Crystals of space group P-1 compared by band gaps

I run LDA calculations in CP2K for 10 crystals of space group P-1, and the table shows the resulting band gaps. I relaxed the crystal structures beforehand with r2SCAN+D3(BJ), a different method from the one behind these values. The mean atomic mass is not a calculated result. It follows from the formula alone. Band gaps from LDA usually come out smaller than measured ones.

| crystal | mean atomic mass (u) | band gap (eV) |
|---|---|---|
| Al2Ge4O11 | 31 | 2.166 |
| H2C9S2I2N2 | 27 | 1.367 |
| C4S3N5 | 18 | 0.000 |
| In2Ge4O11 | 41 | 0.929 |
| H7C14N2F | 9 | 0.228 |
| Te6H2C7 | 57 | 0.190 |
| H5C9SClO | 12 | 1.233 |
| HgH4C3I2N | 46 | 2.139 |
| MoTe4Br | 114 | 0.791 |
| Ga2Ge4O11 | 36 | 1.849 |

C4S3N5 has the smallest band gap, 0.000 eV, and Al2Ge4O11 the largest, 2.166 eV. Between the mean atomic mass and the band gap, this table shows no clear relation.